**Band gap, electron affinity and ionisation energy of films with (110) faces that contain antimony**

The table gives the band gap, electron affinity and ionisation energy calculated for 12 films with (110) faces that contain antimony. The calculations were performed with GPAW at the HSE06@PBE level. The crystal structures had been relaxed beforehand with PBE.

\begin{tabular}{lrrrrr}
\hline
crystal & crystal structure & film & band gap (eV) & electron affinity (eV) & ionisation energy (eV) \\
\hline
Ba2AgSb(110) & Heusler & 11.8 Å & 0.61 & 2.469 & 3.1 \\
In2BiSb(110) & – & 9 Å, Bi at the surface & 0.98 & 3.442 & 4.4 \\
Ga3SbP2(110) & – & 12 Å, Sb at the surface & 0.80 & 3.629 & 4.4 \\
In3SbP2(110) & – & 13 Å, Sb at the surface & 0.90 & 3.692 & 4.6 \\
In2SbP(110) & – & 8 Å, Sb at the surface & 1.19 & 3.410 & 4.6 \\
GaSb(110) & – & 11 Å, Sb at the surface & 0.94 & 3.828 & 4.8 \\
In5Sb2As3(110) & – & 11 Å, Sb at the surface & 0.84 & 3.946 & 4.8 \\
InSb(110) & – & 12 Å, Sb at the surface & 0.90 & 3.901 & 4.8 \\
In2SbAs(110) & – & 9 Å, As at the surface & 0.95 & 4.045 & 5.0 \\
Ga2SbAs(110) & – & 9 Å, As at the surface & 0.99 & 4.017 & 5.0 \\
Al3SbAs2(110) & – & 12 Å, Sb at the surface & 1.11 & 4.002 & 5.1 \\
AlSb(110) & zinc blende & 4.4 Å & 2.01 & 3.471 & 5.5 \\
\hline
\end{tabular}

In most cases, the electron affinity is larger where the ionisation energy is higher. This tendency does not hold for AlSb(110) and In5Sb2As3(110). Although AlSb(110) has the higher ionisation energy of the two (5.5 eV against 4.8 eV), its electron affinity, 3.471 eV, is smaller than that of In5Sb2As3(110), 3.946 eV. Of all entries, In2SbAs(110) shows the largest electron affinity (4.045 eV) and Ba2AgSb(110) the smallest (2.469 eV).